Surface energy and mean nearest-neighbour distance of films with (100) faces

This entry collects surface energy and mean nearest-neighbour distance of 11 films with (100) faces. We calculated everything with PET-MAD-S 1.6, using UPET.

```
crystal	crystal structure	film	surface energy (J/m²)	mean nearest-neighbour distance (Å)
Sc2GeTe3Se(100)	Imm2	8.6 Å	0.2	2.70
ZnCd4Te5(100)	Imm2	6.9 Å	0.3	2.72
In(100)	I4/mmm	8.4 Å	0.4	3.24
PbBrF(100)	P4/nmm	6.2 Å	0.4	2.62
SiGeO4(100)	Pmn2_1	5.6 Å	1.0	1.71
TiSi(100)	Cmmm	7.2 Å	1.7	2.61
TaAl3(100)	I4/mmm	11.5 Å	2.2	2.71
HfSi(100)	Pnma	6.8 Å	2.8	2.53
WMoSi4(100)	P4/nmm	4.8 Å	2.8	2.50
RhW(100)	Pmma	13.2 Å	2.8	2.66
TaW(100)	Cmmm	11.2 Å	3.5	2.72
```

We see no clear connection between surface energy and mean nearest-neighbour distance for these crystals. The surface energy runs from 0.2 J/m² for Sc2GeTe3Se(100) up to 3.5 J/m² for TaW(100).